## Films with (11-20) faces and their density of states near the Fermi level and work function

The table below lists density of states near the Fermi level and work function for 15 films with (11-20) faces. All values are calculated, using r2SCAN in VASP. Before these runs, the structures were relaxed with a different method, PBEsol.

| crystal | crystal structure | film | DOS within 0.2 eV of the Fermi level (states/eV per atom) | work function (eV) |
|---|---|---|---|---|
| MnSb(11-20) | NiAs type | 8.0 Å | 0.4 | 4.39 |
| TiS(11-20) | WC type | 8.1 Å | 0.7 | 3.55 |
| CoRh(11-20) | R-3m | 5.2 Å | 0.7 | 4.39 |
| TiNbC2(11-20) | R-3m | 6.2 Å | 0.5 | 3.88 |
| TaMoN2(11-20) | P3m1 | 4.6 Å | 0.4 | 3.40 |
| WMoN(11-20) | R3m | 7.2 Å | 0.7 | 4.18 |
| CoNiO2(11-20) | R-3m | 5.6 Å | 0.6 | 4.56 |
| NiTeSe(11-20) | P3m1 | 7.4 Å | 0.6 | 4.86 |
| Al6Ni(11-20) | R-3m | 4.2 Å | 0.6 | 4.36 |
| NiCu(11-20) | R-3m | 8.7 Å | 1.0 | 4.47 |
| Hf2AsP(11-20) | P6_3/mmc | 9.2 Å | 0.4 | 3.91 |
| HfTaN2(11-20) | P-6m2 | 9.0 Å | 0.4 | 4.25 |
| TiAl(11-20) | WC type | 7.1 Å | 0.7 | 3.39 |
| LaCuO3(11-20) | R-3c | 5.5 Å | 0.5 | 6.40 |
| La2Ni2I(11-20) | P-6m2 | 6.1 Å | 1.0 | 3.10 |

The largest work function in the table belongs to LaCuO3(11-20) (6.40 eV). The smallest belongs to La2Ni2I(11-20) (3.10 eV). In this set, density of states near the Fermi level and work function look unrelated.